**A table of densities of states near the Fermi level for crystals that contain tungsten**

The densities of states near the Fermi level shown for these 12 crystals that contain tungsten are calculated values, obtained with PBEsol in GPAW. The mean atomic mass column is read off the formula, not computed in the runs.

```
crystal,structure,DOS within 0.2 eV of the Fermi level (states/eV per atom),mean atomic mass (u)
ZrWGe,Ima2,0.540,116
VWC2,R-3m,0.518,65
WSO6,P4/mmm,0.468,39
W2C,CdI2 type,0.467,127
WSeO6,P4/mmm,0.466,45
NbWC2,R-3m,0.412,75
WGeSn,C2/m,0.343,125
VW2Si4Ge2,C2/m,0.321,75
ZrAl6W,C2/m,0.286,55
WSi3C4,P3m1,0.231,40
WN,Cm,0.132,99
TaWCN,Pmm2,0.085,98
```

Across the table, densities of states near the Fermi level run from 0.085 states/eV per atom for TaWCN to 0.540 states/eV per atom for ZrWGe. There is no obvious trend linking density of states near the Fermi level to mean atomic mass among these crystals.